## Change in volume per atom and distance to the site's neighbours for point defects in crystals that contain sulfur

Below you will find 12 point defects in crystals that contain sulfur. Their change in volume per atom and distance to the site's neighbours were computed with PBE+D3(BJ) in the unnamed plane-wave code.

| crystal | crystal structure | defect | change in volume (%) | mean distance to neighbours (Å) |
|---|---|---|---|---|
| SiSnS4 | P-4m2 | Br-doped, cell of 24 atoms | 2.56 | 2.430 |
| LiTi3S6 | P-3m1 | Hf-doped, cell of 30 atoms | 2.12 | 2.499 |
| Ga8Se7S | Cm | Ge-doped, cell of 32 atoms | 0.81 | 2.503 |
| In4TeSeS2 | P3m1 | Bi-doped, −1.5% biaxial strain in the (0001) plane, cell of 32 atoms | 0.76 | 2.922 |
| HfSnS4 | P-3m1 | 11.1% Sb | 0.42 | 2.604 |
| HfSn2SeS5 | P3m1 | Cl-doped, cell of 36 atoms | 0.03 | 2.748 |
| Zr3Se4S2 | R3 | Sb-doped, cell of 36 atoms | −0.06 | 2.899 |
| Mo4SeS7 | P3m1 | Fe-doped, cell of 48 atoms | −0.31 | 2.376 |
| WMoSe2S2 | P-6m2 | F-doped, cell of 24 atoms | −0.69 | 2.291 |
| V2W2SeS7 | Pm | Fe-doped, cell of 24 atoms | −0.79 | 2.306 |
| ZrTiSe2S2 | P3m1 | P-doped, cell of 36 atoms | −1.27 | 2.575 |
| SnSeS | P-3m1 | 25% Ta, −0.8% biaxial strain in the (0001) plane | −1.46 | 2.596 |

- In this table there is no clear relation between change in volume per atom and distance to the site's neighbours.
- The mean change in volume per atom is −0.33 % for the 9 crystals that contain selenium and 1.70 % for all others.
- The change in volume per atom ranges from −1.46 % for SnSeS with 25% Ta up to 2.56 % for Br-doped SiSnS4.